Below are r2SCAN values of minimum optical phonon frequency, shear modulus and elastic constant C12 for 7 crystals that contain phosphorus, all calculated with VASP.

| crystal | structure | min. optical phonon at Γ (cm⁻¹) | shear modulus (GPa) | C12 (GPa) |
|---|---|---|---|---|
| In4SbAs2P | P-42m | 51.08 | 26.9 | 41.95 |
| CaCd2P2 | P-3m1 | 77.22 | 37.4 | 41.20 |
| InBSbP | R3m | 68.66 | 49.4 | 39.05 |
| InBAsP | R3m | 76.61 | 50.2 | 46.12 |
| Al3P2N | P3m1 | 99.88 | 55.2 | 69.65 |
| Ga4PN3 | P-43m | 166.11 | 91.8 | 114.75 |
| Ir2P | antifluorite | 187.83 | 103.9 | 136.07 |

The highest elastic constant C12 in the table belongs to Ir2P (136.07 GPa), the lowest elastic constant C12 to InBSbP (39.05 GPa). A higher shear modulus mostly goes with a higher elastic constant C12, though not in every case. Exceptions exist. One is InBSbP, whose shear modulus of 49.4 GPa is higher than the 26.9 GPa of In4SbAs2P, while its elastic constant C12 of 39.05 GPa is lower than the 41.95 GPa of In4SbAs2P. The mean elastic constant C12 is 42.37 GPa among the 3 crystals that contain indium and 90.42 GPa among the rest.